Table of minimum direct gaps for crystals that contain gallium

The following table gives calculated values for 14 crystals that contain gallium: the minimum direct gaps, obtained with TASK in GPAW 26.7.0. All crystal structures had first been relaxed with r2SCAN, and the calculations start from these. The mean atomic mass is not a result of the calculations. It follows directly from the chemical formula.

| crystal | structure | minimum direct gap (eV) | mean atomic mass (u) |
|---|---|---|---|
| GaAuHg2Se3S | Cm | 0.50 | 117.11 |
| Ga2InSb3 | I-4m2 | 0.50 | 103.26 |
| NaGa2CuTe4 | I-42m | 0.60 | 92.05 |
| GaSe | I4/mcm | 0.63 | 74.35 |
| Ga2CdSnAs4 | I-42m | 0.71 | 83.78 |
| Ga4BiP3 | P-43m | 0.85 | 72.60 |
| Ga4SbP3 | Amm2 | 1.02 | 61.70 |
| Ga2AsP | P3m1 | 1.73 | 61.34 |
| Ga2Te5 | I4/m | 1.81 | 111.06 |
| Al5Ga3As8 | Cm | 2.10 | 58.97 |
| Ga4AsP3 | P-43m | 2.18 | 55.84 |
| GaP | wurtzite | 2.33 | 50.35 |
| AlGa2N3 | Immm | 2.81 | 34.74 |
| GaInO3 | R3c | 3.34 | 46.51 |

There is a general trend in the table. When the mean atomic mass is higher, the minimum direct gap is in most cases smaller. Compare Ga2Te5 with GaSe: the mean atomic mass is higher for Ga2Te5 (111.06 u) than for GaSe (74.35 u), while the minimum direct gap of Ga2Te5 (1.81 eV) is larger than that of GaSe (0.63 eV). This is an exception to the tendency.